**Table of formation energy and band gap for crystals that contain chlorine**

Calculated formation energy and band gap are given below for 13 crystals that contain chlorine. All values were obtained with r2SCAN+D3(BJ) using GPAW.

```
crystal      structure  formation energy (eV/atom)  band gap (eV)
Ca2BrCl3          P3m1                       −2.71           5.50
K2CdCl2F2       P4/mmm                       −2.35           4.13
ZrHfCl8             P2                       −2.16           3.98
Hg2ICl            I4mm                       −0.62           2.02
TiBr3Cl             C2                       −1.64           1.89
TaI2Cl2           Immm                       −1.25           1.36
GaCuCl4           P2/m                       −1.04           0.98
Rb2SnI4BrCl       I4mm                       −1.41           0.67
VI2Cl2            Cmmm                       −1.11           0.46
ZnSeCl          P2_1/m                       −0.84           0.00
SiGeP2Cl2         Pmm2                       −0.06           0.00
ZrPtAs2Cl2        P2/m                       −0.62           0.00
CuCl2           P4/mmm                       −0.44           0.00
```

The formation energy and the band gap tend to move in opposite directions across the table. Compare Hg2ICl and Rb2SnI4BrCl: the band gap is larger for Hg2ICl (2.02 eV as opposed to 0.67 eV), yet the formation energy of Hg2ICl is higher, at −0.62 eV/atom against −1.41 eV/atom.